Calculated maximum atomic spin moment and gap between filled and empty levels of point defects in crystals that contain chlorine

The table below lists the maximum atomic spin moment and gap between filled and empty levels of 10 point defects in crystals that contain chlorine, all calculated with r2SCAN in VASP. Note for beginners: the structures were not relaxed with the same method. That step was done beforehand with PBEsol.

\begin{tabular}{lrrrr}
\hline
crystal & crystal structure & defect & max. spin moment of an atom (μB) & gap between filled and empty levels (eV) \\
\hline
Ba2PCl & R-3m & 25\% O & 0.24 & 0.000 \\
LiCl & Immm & Cl vacancy, −2\% biaxial strain in the (110) plane, cell of 31 atoms & 0.01 & 1.269 \\
BaCl2 & Pnma & 12.5\% La & 0.39 & 0.444 \\
AlCuCl4 & P-42c & Hg-doped, cell of 24 atoms & 0.19 & 0.000 \\
Li5PS4Cl2 & Amm2 & 25\% Bi & 0.52 & 0.000 \\
Rb2ICl & P4/mmm & Te-doped, cell of 32 atoms & 0.42 & 1.129 \\
Na5BrCl4 & R-3m & H interstitial, cell of 31 atoms & 0.34 & 2.651 \\
KClO3 & R3m & Sr-doped, cell of 35 atoms & 0.09 & 0.000 \\
Sr2NCl & R-3m & Sr vacancy, +1\% biaxial strain in the (0001) plane, cell of 27 atoms & 0.42 & 0.522 \\
Ca2AsCl & P3m1 & Cl vacancy, cell of 35 atoms & 0.03 & 0.612 \\
\hline
\end{tabular}

There is no clear link between the gap between filled and empty levels and the maximum atomic spin moment among these crystals.